## Exercise: substitution energy and change in volume per atom for a set of point defects in crystals that contain molybdenum

Here 10 point defects in crystals that contain molybdenum are set out with their substitution energy and change in volume per atom. None of these figures is measured: each was computed with r2SCAN in VASP.

```
crystal   crystal structure                      defect  substitution energy (eV)  change in volume (%)
TiMoCN                 P3m1   F-doped, cell of 32 atoms                     −2.71                  0.89
TaMoN                P4/nmm   O-doped, cell of 24 atoms                     −0.85                  0.30
W3MoN4                P-6m2   C-doped, cell of 24 atoms                     −0.47                  0.06
MoSi2                P6_222  Nb-doped, cell of 27 atoms                     −0.18                  0.93
MoB                    Cmcm  Mn-doped, cell of 28 atoms                      0.29                 −0.74
Mo3Si                 Fm-3m  Ga-doped, cell of 32 atoms                      0.61                  0.56
WMo2              CdI2 type  Cr-doped, cell of 27 atoms                      0.63                 −0.98
Mo                      bcc  In-doped, cell of 32 atoms                      0.82                  0.79
Nb2MoCN2              P-6m2  Ru-doped, cell of 24 atoms                      2.96                  0.51
WMoO6                  P4cc   N-doped, cell of 32 atoms                      4.97                  0.50
```

The change in volume per atom does not follow the substitution energy in any obvious way here. At one end of the range of substitution energies stands N-doped WMoO6, with 4.97 eV. At the other end is F-doped TiMoCN, with −2.71 eV.

The defects considered carry no charge, and the energies assume that atoms are exchanged with the pure elements.